## Calculated Young's modulus, transverse speed of sound and minimum direct gap for crystals of two elements

The table below lists the calculated Young's modulus, transverse speed of sound and minimum direct gap of 11 crystals of two elements. All values were obtained with PW91 in SIESTA.

```
crystal             Young's modulus (GPa)  transverse speed of sound (km/s)  minimum direct gap (eV)
SrI2 (fluorite)                     20.71                               1.3                      3.4
SrBr2 (fluorite)                    26.79                               1.6                      4.8
CsF (rock salt)                     29.81                               1.6                      5.7
CdSe (zinc blende)                  39.86                               1.7                      0.6
RbF (rock salt)                     44.02                               2.2                      5.6
PbSe (rock salt)                    67.82                               1.9                      0.6
Li3As (Fm-3m)                       72.34                               3.4                      2.2
MgTe (rock salt)                    75.04                               2.6                      2.0
Li3P (Fm-3m)                        86.06                               4.8                      3.0
RuSi (P2_13)                       265.16                               3.6                      0.3
CrSi2 (P6_422)                     351.77                               5.5                      0.5
```

Read row by row, the table suggests that the transverse speed of sound mostly follows the Young's modulus upward. One departure from the rule concerns PbSe and RbF. Although PbSe has the higher Young's modulus (67.82 GPa, compared with 44.02 GPa), its transverse speed of sound of 1.9 km/s is lower than the 2.2 km/s of RbF. Of all the entries, CrSi2 shows the highest transverse speed of sound and SrI2 the lowest: 5.5 km/s against 1.3 km/s.